The following values of mean nearest-neighbour distance, density and formation energy for 9 crystals that contain antimony are calculated, not measured. The calculations used LDA as implemented in CP2K.

\begin{tabular}{lrrr}
\hline
crystal & mean nearest-neighbour distance (Å) & density (g/cm³) & formation energy (eV/atom) \\
\hline
InSb2 (P6/mmm) & 3.0836 & 7.45 & 0.1033 \\
Ga2Sb2As3P (R3m) & 2.5131 & 5.14 & 0.0563 \\
Ge2Sb2Te5 (P3m1) & 2.9228 & 6.56 & -0.0827 \\
AlGa4InSb6 (Cm) & 2.6352 & 5.52 & -0.1399 \\
In3SbP2 (I-4m2) & 2.5905 & 5.29 & -0.1419 \\
Ga2Sb2Te3Se3 (Cm) & 2.6349 & 6.24 & -0.1719 \\
Al3GaSb2As2 (P3m1) & 2.4940 & 4.48 & -0.2733 \\
Al2SbAs (P3m1) & 2.4978 & 4.12 & -0.3054 \\
Sn2Sb2O5 (P-3m1) & 2.3405 & 6.74 & -0.9245 \\
\hline
\end{tabular}

The formation energy and the mean nearest-neighbour distance tend to go up and down together across the table. Compare AlGa4InSb6 and Ga2Sb2As3P: the mean nearest-neighbour distance is larger for AlGa4InSb6 (2.6352 Å as opposed to 2.5131 Å), yet the formation energy of AlGa4InSb6 is lower, at −0.1399 eV/atom against 0.0563 eV/atom. Of the crystals listed, InSb2 has the highest formation energy (0.1033 eV/atom) and Sn2Sb2O5 the lowest (−0.9245 eV/atom). Some of the crystals here exist only on paper, and calculations of this sort cannot show which of them can be made.